Calculated density of states near the Fermi level, maximum shift of a host atom and defect formation energy of point defects in crystals that contain niobium

Listed in the table are the density of states near the Fermi level, maximum shift of a host atom and defect formation energy of 10 point defects in crystals that contain niobium, computed with PBEsol using the GPAW code.

\begin{tabular}{lrrrrr}
\hline
crystal & crystal structure & defect & DOS within 0.4 eV of the Fermi level (states/eV per atom) & max. shift of a host atom (Å) & defect formation energy (eV) \\
\hline
TaNbAsP & Cm & P-on-As antisite (next to 2 Nb and 4 Ta), cell of 24 atoms & 0.22 & 0.049 & -0.77 \\
TiTaNbC3 & P3m1 & Ti-on-Nb antisite, cell of 24 atoms & 0.31 & 0.023 & -0.67 \\
Nb6AlIn & Pm-3 & Nb-on-In antisite, cell of 32 atoms & 1.18 & 0.039 & -0.20 \\
Nb2W3Mo2 & R3m & W-on-Mo antisite (next to 4 Nb and 4 W), cell of 28 atoms & 0.46 & 0.007 & 0.08 \\
NbAlSiC & R3m & Al-on-Si antisite, cell of 28 atoms & 0.29 & 0.066 & 0.10 \\
NbAl6W & C2/m & Al vacancy (next to 8 Al, 2 Nb and 2 W), cell of 23 atoms & 0.21 & 0.106 & 0.94 \\
NbWC2 & P-6m2 & W-on-Nb antisite, cell of 32 atoms & 0.37 & 0.036 & 1.40 \\
TaNbW2C4 & P3m1 & W vacancy (site 1 of 2), cell of 31 atoms & 0.23 & 0.132 & 1.72 \\
Nb3Al5 & Pmmm & Al vacancy (site 1 of 4), cell of 31 atoms & 0.52 & 0.068 & 2.02 \\
Nb6BiSb & Pm-3 & Bi-on-Nb antisite, cell of 32 atoms & 0.62 & 0.136 & 2.83 \\
\hline
\end{tabular}

Crystals with a higher defect formation energy tend to have a larger maximum shift of a host atom as well, although the trend is not strict. Not every pair follows this pattern. Compare the W-on-Mo antisite in Nb2W3Mo2 and the P-on-As antisite in TaNbAsP: the W-on-Mo antisite in Nb2W3Mo2 has the higher defect formation energy, 0.08 eV to −0.77 eV, and still its maximum shift of a host atom, 0.007 Å, is smaller than the 0.049 Å of the P-on-As antisite in TaNbAsP. At one end of the range is the Bi-on-Nb antisite in Nb6BiSb, whose defect formation energy is highest in the table at 2.83 eV, and at the other end is the P-on-As antisite in TaNbAsP, whose defect formation energy is lowest, at −0.77 eV. The defects are taken as neutral. Their energies are given for atoms exchanged with the pure elements.